**Density of states near the Fermi level and work function for films with (001) faces**

Here is what I got for 18 films with (001) faces. The table lists their density of states near the Fermi level and work function, all calculated with r2SCAN in GPAW. Before these calculations, the geometries had already been relaxed with PBE.

| crystal | crystal structure | film | DOS within 0.2 eV of the Fermi level (states/eV per atom) | work function (eV) |
|---|---|---|---|---|
| PdGe(001) | Pnma | 9.5 Å | 0.498 | 4.646 |
| Au2Mo3(001) | – | 8 Å, Au at the surface | 0.885 | 5.035 |
| Na(001) | Pm-3n | 14.1 Å | 0.484 | 2.596 |
| AlPt(001) | – | 10 Å, Al at the surface | 0.274 | 4.539 |
| MoSiGe(001) | Cmcm | 9.3 Å | 0.506 | 4.263 |
| HfTiC2(001) | – | 9 Å, Hf at the surface | 0.169 | 3.936 |
| TiGe2(001) | Fddd | 6.6 Å | 0.951 | 4.032 |
| Hf2Nb3C5(001) | – | 11 Å, Hf at the surface | 0.270 | 3.291 |
| SiC(001) | rock salt | 16.2 Å | 0.186 | 4.618 |
| Al4Cu(001) | C2/m | 5.9 Å | 0.379 | 4.449 |
| NaHg(001) | Cmcm | 5.4 Å | 0.428 | 2.780 |
| Ge3Sn4(001) | C2/m | 18.5 Å | 0.455 | 4.270 |
| HfC(001) | rock salt | 11.6 Å | 0.127 | 4.177 |
| WSi2(001) | – | 8 Å, Si at the surface | 0.486 | 4.613 |
| In(001) | bcc | 17.1 Å | 0.453 | 3.821 |
| Al2Ga(001) | Immm | 13.0 Å | 0.424 | 4.284 |
| Ag(001) | fcc | 12.4 Å | 0.269 | 4.223 |
| S(001) | Cmmm | 12.9 Å | 0.443 | 4.708 |

- As far as I can tell, the work function doesn't follow the density of states near the Fermi level here, in either direction.
- With a density of states near the Fermi level of 0.274 states/eV per atom for AlPt(001) and 0.270 states/eV per atom for Hf2Nb3C5(001), the two are close, yet the work function comes out at 4.539 eV and 3.291 eV.
- Au2Mo3(001) has the largest work function in the table at 5.035 eV, and Na(001) has the smallest work function at 2.596 eV.